For 18 point defects in crystals that contain tin I computed the maximum atomic spin moment and distance to the site's neighbours with PBEsol in VASP. The table gives the results.

```
crystal     crystal structure                                            defect  max. spin moment of an atom (μB)  mean distance to neighbours (Å)
ZnSnSe2                    Pm                        Sb-doped, cell of 32 atoms                             0.188                             3.25
Sn3Se5S                     –                 Bi-doped, sheet, cell of 27 atoms                             0.162                             2.97
SnS2                        –                 Sb-doped, sheet, cell of 36 atoms                             0.183                             2.90
Fe3Sn                P6_3/mmc                        Ni-doped, cell of 24 atoms                             2.248                             2.64
NbSnS2               P6_3/mmc                        Mn-doped, cell of 32 atoms                             4.022                             2.54
MnCo2Sn               Heusler                                          12.5% Ga                             3.174                             2.47
MgFe2SnO6                  R3                        Au-doped, cell of 40 atoms                             3.682                             2.23
Cu2ZnSnS4                 I-4                        Co-doped, cell of 32 atoms                             1.629                             2.20
Ba2SnO4                I4/mmm                        Bi-doped, cell of 35 atoms                             0.175                             2.20
Mg2GeSnO6                  R3                        In-doped, cell of 40 atoms                             0.084                             2.17
Sr2ZrSnO6                I4/m                                           8.33% N                             0.485                             2.10
HfSnO4                   Cmmm  6.25% N, −0.8% biaxial strain in the (010) plane                             0.507                             2.10
SnSiO4                P-42_1m                        Nb-doped, cell of 24 atoms                             0.738                             2.03
BaSnO3       cubic perovskite                                             25% V                             0.948                             1.97
Cu3Sn4O12                Im-3                                          12.5% Ge                             0.175                             1.93
Si2GeSnO8                  Pm                                           12.5% N                             0.548                             1.86
Si3Ge2SnN8                 Pm                                           4.17% C                             0.358                             1.83
TiSnO4                  F-43m                        Al-doped, cell of 24 atoms                             0.162                             1.74
```

At the top of the range in maximum atomic spin moment is Mn-doped NbSnS2 with 4.022 μB, at the bottom In-doped Mg2GeSnO6 with 0.084 μB. In this table I see no clear relation between the maximum atomic spin moment and the distance to the site's neighbours.